Computed volume per atom, density and band gap of crystals that contain sodium

The table lists volume per atom, density and band gap for 8 crystals that contain sodium, calculated at the rev-vdW-DF2 level with CP2K. The formula alone fixes the mean atomic mass, so this column is not a computed result.

| crystal | volume per atom (Å³) | density (g/cm³) | mean atomic mass (u) | band gap (eV) |
|---|---|---|---|---|
| NaLi3Cl4 (Pm-3m) | 18.485 | 2.08 | 23 | 5.7 |
| KNaNb2O6 (P4/mmm) | 12.796 | 4.46 | 34 | 1.5 |
| Na2O (antifluorite) | 14.173 | 2.42 | 21 | 1.9 |
| NaInH4 (R-3m) | 11.585 | 3.39 | 24 | 0.0 |
| NaSbF6 (Fm-3m) | 18.963 | 2.83 | 32 | 4.2 |
| NaSrSb (P-62m) | 31.929 | 4.03 | 77 | 1.0 |
| NaCu3Ru2S6 (C2/m) | 19.787 | 4.25 | 51 | 0.0 |
| NaInCl4 (R-3m) | 24.403 | 3.17 | 47 | 1.5 |

Where the mean atomic mass is higher, the volume per atom is mostly larger too. Compare KNaNb2O6 with NaLi3Cl4: the mean atomic mass is 34 u against 23 u, while the volume per atom is 12.796 Å³ against 18.485 Å³, so the volume per atom of KNaNb2O6 is smaller despite its higher mean atomic mass. Among these crystals, the largest volume per atom belongs to NaSrSb and the smallest volume per atom to NaInH4.